Defect formation energy, maximum shift of a host atom and outward shift of the neighbours of point defects in crystals that contain aluminium

We start from a table of 13 point defects in crystals that contain aluminium. The columns give the defect formation energy, maximum shift of a host atom and outward shift of the neighbours, which were obtained from MACE-MPA-0 calculations run in MACE 0.3.16.

```
crystal     crystal structure                                                                        defect  defect formation energy (eV)  max. shift of a host atom (Å)  mean outward shift of neighbours (Å)
AlGaO3                    R-3                                           Al-on-Ga antisite, cell of 40 atoms                         -2.83                           0.07                                 -0.05
GaAl3N4                Pmn2_1                                           Al-on-Ga antisite, cell of 32 atoms                         -1.86                           0.06                                 -0.05
InAlSb2                 P-4m2                                           In-on-Al antisite, cell of 32 atoms                          0.10                           0.14                                  0.14
Al8As5P3                   Cm                              As-on-P antisite (site 2 of 3), cell of 32 atoms                          0.24                           0.08                                  0.06
AlInPt                  I-4m2  Pt-on-In antisite, +3.6% biaxial strain in the (001) plane, cell of 24 atoms                          0.55                           0.20                                 -0.10
Al2In2AsP3               Amm2                             In-on-Al antisite (next to 4 P), cell of 32 atoms                          0.71                           0.15                                  0.14
ScAlInN3                 P3m1                           N vacancy (next to 3 In and 1 Sc), cell of 47 atoms                          1.04                           0.15                                 -0.12
Al2NiRu                P4/mmm                                           Ni-on-Al antisite, cell of 32 atoms                          1.77                           0.08                                 -0.01
Al2Ga2Sb3P                R3m                                                   P vacancy, cell of 31 atoms                          1.87                           1.54                                 -0.43
Al2PN                    P3m1                                    Al vacancy (4-fold site), cell of 35 atoms                          2.61                           0.53                                  0.26
AlGa2As3                 P3m1                                    Ga vacancy (site 1 of 2), cell of 23 atoms                          2.63                           0.27                                 -0.27
AlIn2Cu3O6              P-3m1                                           Cu-on-Al antisite, cell of 48 atoms                          5.38                           0.15                                  0.14
ScAl3O6                    R3                                     O vacancy (site 2 of 2), cell of 39 atoms                          7.01                           0.16                                  0.11
```

As a rule, maximum shift of a host atom and defect formation energy move together in this table. A larger maximum shift of a host atom tends to come with a higher defect formation energy, though not in every case. An exception appears with the P vacancy in Al2Ga2Sb3P and the O vacancy in ScAl3O6. Although the P vacancy in Al2Ga2Sb3P has the larger maximum shift of a host atom (1.54 Å against 0.16 Å), its defect formation energy of 1.87 eV is lower than the 7.01 eV of the O vacancy in ScAl3O6. The 4 crystals that contain phosphorus have a mean maximum shift of a host atom of 0.58 Å. For the others, the mean is 0.14 Å. These are neutral defects, and the energies count atoms as exchanged with the pure elements.